This table holds 15 copper interstitials. Its columns give the maximum shift of a host atom and defect formation energy. All values came from r2SCAN+rVV10 calculations in the unnamed code.

| crystal | crystal structure | defect | max. shift of a host atom (Å) | defect formation energy (eV) |
|---|---|---|---|---|
| Cs2SiF6 | Fm-3m | Cu interstitial, cell of 37 atoms | 0.009 | 3.9 |
| Na2O | antifluorite | Cu interstitial, cell of 49 atoms | 1.171 | 3.7 |
| AlInP2 | P-4m2 | Cu interstitial, cell of 33 atoms | 0.088 | 2.1 |
| TaMoSe4 | P-6m2 | Cu interstitial, cell of 25 atoms | 0.164 | 0.1 |
| Ba2ZrTiO6 | P4mm | Cu interstitial, cell of 31 atoms | 0.462 | 4.9 |
| ScNbPb2O6 | Amm2 | Cu interstitial, cell of 31 atoms | 0.788 | 3.1 |
| WO3 | P4/nmm | Cu interstitial, cell of 33 atoms | 0.063 | 1.2 |
| GaGe3BiTe6 | R3m | Cu interstitial, cell of 34 atoms | 0.101 | 0.6 |
| NbWSe4 | P-6m2 | Cu interstitial, −2.4% biaxial strain in the (0001) plane, cell of 25 atoms | 0.166 | 0.3 |
| Pb4TeSe3 | Pm-3m | Cu interstitial, cell of 33 atoms | 0.398 | 1.2 |
| Si9GeSn2 | P31m | Cu interstitial, cell of 37 atoms | 0.041 | 1.4 |
| BaAlGeF | P4/nmm | Cu interstitial, cell of 33 atoms | 0.432 | 1.8 |
| Pb7TeSeS5 | R3m | Cu interstitial, cell of 43 atoms | 0.248 | 1.3 |
| GeBi2Te4 | R-3m | Cu interstitial, cell of 29 atoms | 0.726 | 1.1 |
| Y2CS | R-3m | Cu interstitial, cell of 29 atoms | 0.226 | 2.3 |

The maximum shift of a host atom ranged from 0.009 Å for the Cu interstitial in Cs2SiF6 to 1.171 Å for the Cu interstitial in Na2O. In these crystals, the defect formation energy did not follow the maximum shift of a host atom in any clear way. The mean maximum shift of a host atom was 0.621 Å for the 4 crystals that contain oxygen. It was 0.236 Å for all other crystals.

We treated neutral defects only. The energies refer to exchange of atoms with the pure elements.